Indium-doped crystals and their distance to the site's neighbours and substitution energy

The table lists the distance to the site's neighbours and substitution energy of 13 indium-doped crystals. All values were calculated with MACE-MPA-0 in MACE 0.3.16.

| crystal | crystal structure | defect | mean distance to neighbours (Å) | substitution energy (eV) |
|---|---|---|---|---|
| SnO2 | Pbcn | In-doped, cell of 24 atoms | 2.1708 | 1.28 |
| Ta | bcc | In-doped, cell of 32 atoms | 2.9404 | 0.29 |
| Cr2HgS4 | spinel | In-doped, cell of 28 atoms | 2.5099 | -0.74 |
| Al | hcp | In-doped, cell of 48 atoms | 2.9474 | 0.72 |
| Li7Sn2 | Cmmm | In-doped, cell of 36 atoms | 3.0552 | 0.81 |
| Si5GeN8 | Pm | In-doped, cell of 28 atoms | 2.0446 | 5.55 |
| TaNbWSi6 | P2 | In-doped, cell of 36 atoms | 2.8798 | 2.29 |
| AlGa | R-3m | In-doped, cell of 32 atoms | 2.9974 | 0.36 |
| Al4RuMo | Cmmm | In-doped, cell of 36 atoms | 2.9023 | 1.35 |
| Ti | hcp | In-doped, cell of 36 atoms | 2.9353 | -0.36 |
| Mg2TiGeO6 | R3 | In-doped, cell of 40 atoms | 2.1706 | 5.85 |
| Si2GeO6 | C2 | In-doped, cell of 36 atoms | 2.0312 | 6.06 |
| TiSiO4 | P2 | In-doped, cell of 36 atoms | 2.0315 | 6.46 |

The distance to the site's neighbours is largest for In-doped Li7Sn2, at 3.0552 Å. It is smallest for In-doped Si2GeO6, at 2.0312 Å. There is an inverse trend between the distance to the site's neighbours and the substitution energy. Crystals with a larger distance to the site's neighbours mostly show a lower substitution energy.

In-doped Li7Sn2 and In-doped Cr2HgS4 go against this trend. In-doped Li7Sn2 has the larger distance to the site's neighbours of the two, 3.0552 Å against 2.5099 Å. Yet its substitution energy is higher: 0.81 eV against -0.74 eV. Compare In-doped SnO2 and In-doped Mg2TiGeO6. Their distance to the site's neighbours is almost equal, at 2.1708 Å and 2.1706 Å. Their substitution energy differs, at 1.28 eV and 5.85 eV. Defects here are neutral. Their energies refer to the pure elements as the source and sink of atoms.